Isotopically pure lattice thermal conductivity at 300 K, density and volume per atom for a set of crystals that contain tellurium

This section reports the isotopically pure lattice thermal conductivity at 300 K, density and volume per atom of 10 crystals that contain tellurium. The values were computed at the PBEsol level using VASP. Mean atomic masses are taken from the formula of each crystal.

| crystal | structure | lattice thermal conductivity at 300 K, single isotopes (W/(m K)) | density (g/cm³) | volume per atom (Å³) | mean atomic mass (u) |
|---|---|---|---|---|---|
| Be4TeS3 | P-43m | 54.79 | 3.37 | 16.02 | 32.5 |
| Zn2CdTe3 | I-4m2 | 6.60 | 5.78 | 29.95 | 104.3 |
| ZnBeTeSe | P3m1 | 23.23 | 5.22 | 22.36 | 70.2 |
| Hg4Te2SeS | P3m1 | 0.54 | 7.87 | 30.84 | 146.1 |
| MgZn4Te5 | I-4m2 | 11.30 | 5.29 | 29.01 | 92.4 |
| SnPb2Te2S | P-3m1 | 1.28 | 7.59 | 29.93 | 136.7 |
| Na3TeF | Pm-3m | 1.57 | 3.52 | 20.35 | 43.1 |
| Cu2SnTe3 | Imm2 | 7.85 | 6.21 | 28.02 | 104.8 |
| Cd2HgTe3 | Imm2 | 2.01 | 6.51 | 34.34 | 134.7 |
| Al2HgTe4 | I-4 | 1.83 | 5.73 | 31.68 | 109.3 |

The isotopically pure lattice thermal conductivity at 300 K ranges from 0.54 W/(m K) for Hg4Te2SeS to 54.79 W/(m K) for Be4TeS3. A higher isotopically pure lattice thermal conductivity at 300 K usually goes together with a lower mean atomic mass in this table. Cu2SnTe3 and Na3TeF run against this tendency. Cu2SnTe3 has the higher isotopically pure lattice thermal conductivity at 300 K (7.85 W/(m K) against 1.57 W/(m K)), yet its mean atomic mass is higher (104.8 u against 43.1 u).

Calculations of this kind do not show whether all of these crystals can be made. Some of them exist only on paper.